Computed maximum atomic spin moment, volume per atom and band gap, crystals of three elements

I used the unnamed code with r2SCAN+rVV10 to calculate the maximum atomic spin moment, volume per atom and band gap of the 6 crystals of three elements in this table. The mean atomic mass in the table is not a calculated result. It follows from the formula.

| crystal | structure | max. spin moment of an atom (μB) | volume per atom (Å³) | band gap (eV) | mean atomic mass (u) |
|---|---|---|---|---|---|
| SrVO3 | cubic perovskite | 0.9 | 11.237 | 0.00 | 37.3 |
| Hf3VN4 | Pmmm | 1.9 | 11.096 | 0.00 | 80.3 |
| CrClO | Pmmn | 2.4 | 15.727 | 1.55 | 34.5 |
| NiCu3O4 | Fmmm | 0.6 | 10.368 | 0.00 | 39.2 |
| BaCo2O3 | Cmmm | 1.0 | 14.472 | 0.00 | 50.5 |
| MgMnTe2 | P-4m2 | 4.4 | 32.143 | 2.50 | 83.6 |

Of all entries, MgMnTe2 comes out with the largest volume per atom (32.143 Å³). The smallest volume per atom is that of NiCu3O4, at 10.368 Å³. As a rule in this table, a larger volume per atom goes together with a larger band gap.